## Point defects in crystals that contain tellurium, computed distance to the site's neighbours, density of states near the Fermi level and change in volume per atom

This table covers 14 point defects in crystals that contain tellurium. The columns give distance to the site's neighbours, density of states near the Fermi level and change in volume per atom, calculated with PBEsol in VASP 6.6.1.

```
crystal    crystal structure                                            defect  mean distance to neighbours (Å)  DOS within 0.4 eV of the Fermi level (states/eV per atom)  change in volume (%)
Hg2TeS                   R3m                        Bi-doped, cell of 28 atoms                           2.7938                                                       0.17                  0.17
ReMoTe2S2               Imm2                         N-doped, cell of 24 atoms                           1.9847                                                       0.43                 −0.61
GaIn2Te3               P-3m1                        Sn-doped, cell of 24 atoms                           3.0699                                                       0.45                  2.15
Sb2Te3                  Immm                                          8.33% Bi                           3.1356                                                       0.57                  0.22
GeSb2Te4                R-3m                        Al-doped, cell of 28 atoms                           2.8515                                                       0.46                 −0.14
CdPbTe2                 R-3m                                          14.3% Al                           2.8968                                                       0.18                 −2.16
PdPtTe2               P2_1/m                                            25% Ag                           2.7222                                                       0.49                  0.61
PtTeSe                P2_1/m                                             25% P                           2.4188                                                       0.27                 −4.58
HfSnTe2S2               Imma                        As-doped, cell of 24 atoms                           2.6748                                                       0.32                 −2.25
PdTe               NiAs type                         S-doped, cell of 32 atoms                           2.6747                                                       0.52                 −1.43
Cu3PTe4                I-42m                        Cd-doped, cell of 32 atoms                           2.8045                                                       0.31                  2.61
PdTeSe                  P3m1                                           16.7% I                           2.7079                                                       0.46                  1.17
PtBiTe                 P2_13                                           12.5% W                           2.5378                                                       0.49                 −1.02
PdTe2              CdI2 type  11.1% Mo, −1% biaxial strain in the (0001) plane                           2.7057                                                       0.51                  1.44
```

The density of states near the Fermi level is highest for Sb2Te3 with 8.33% Bi (0.57 states/eV per atom) and lowest for Bi-doped Hg2TeS (0.17 states/eV per atom). In this table, the density of states near the Fermi level does not follow the change in volume per atom in any clear way. The crystals that contain palladium number 4. Their density of states near the Fermi level is 0.49 states/eV per atom on average, against 0.36 states/eV per atom for the others.